Results for crystals that contain sulfur: volume per atom and density

We calculated the volume per atom and density of 19 crystals that contain sulfur with MACE-MPA-0+D3(BJ), using MACE. The results are collected in the table. The column for mean atomic mass came from the formula alone, not from the calculations.

```
crystal       structure  volume per atom (Å³)  density (g/cm³)  mean atomic mass (u)
Hf4TiSnS12          P-1                21.323             5.47                    70
H4CSN2           P2_1/c                11.615             1.36                    10
As2S3              C2/m                21.785             3.75                    49
BaTeS2          P-42_1m                26.970             5.06                    82
AlGaCu2Se2S2         C2                19.854             4.66                    56
WSeS               P3m1                19.224             8.49                    98
BaS2               C2/c                29.397             3.79                    67
Cu2ZnSnS4         I-42m                19.591             4.66                    55
W4Se3S5            P3m1                18.707             8.38                    94
ZrTiS4           P4/nbm                19.088             3.88                    45
W2SeS3               Cm                18.364             8.18                    90
W4Te3S5              Cm                20.148             8.78                   107
Mg3HgTe2S2           Cm                28.126             4.38                    74
HfSnSe2S2          P2/m                23.703             6.06                    87
Hg2SO4             P2/c                17.349             6.80                    71
Hg6Te3SeS2           Cm                31.119             7.69                   144
InAgS2            I-42d                24.352             4.89                    72
Mg3ZnSeS3          Amm2                22.558             2.88                    39
Lu2MgS4           I-42d                18.659             6.39                    72
```

The volume per atom did not follow the mean atomic mass in any clear way here. Averaged over the 4 crystals that contain tellurium, the volume per atom was 26.591 Å³. For the remaining crystals the mean was 20.371 Å³.